### Band gap and formation energy of crystals that contain sulfur: calculated values

We consider 13 crystals that contain sulfur. For each of them, band gap and formation energy were calculated with PBE, using VASP 6.6.1.

| crystal | band gap (eV) | formation energy (eV/atom) |
|---|---|---|
| W2MoS9 (Cmmm) | 0.0 | -0.0322 |
| Zr2As3S12N (Pm) | 0.6 | -0.3249 |
| Sn4Te2SeS (P2/m) | 0.0 | -0.3371 |
| Ru2SnSeS2 (Pc) | 0.0 | -0.3498 |
| Cd3HgSeS3 (Pm) | 0.4 | -0.4973 |
| Zn3Se2S (Cmcm) | 0.5 | -0.5188 |
| Zn2HgSe2S (Imm2) | 0.3 | -0.5246 |
| Zn4TeSe2S (Ama2) | 1.1 | -0.6411 |
| Li3NbTe2S2 (Cmm2) | 1.1 | -0.8606 |
| Al5AuS8 (F-43m) | 1.1 | -0.9168 |
| ScAlGaInS6 (Cm) | 1.3 | -0.9250 |
| BeS (zinc blende) | 3.1 | -1.0598 |
| SrCaTeS (R3m) | 1.5 | -1.8716 |

There is a general trend between the band gap and the formation energy. It is not strict, but a larger band gap mostly means a lower formation energy. An example against the trend is Zr2As3S12N compared with Zn2HgSe2S. With 0.6 eV against 0.3 eV, Zr2As3S12N has the larger band gap. Its formation energy, however, is higher: -0.3249 eV/atom against -0.5246 eV/atom.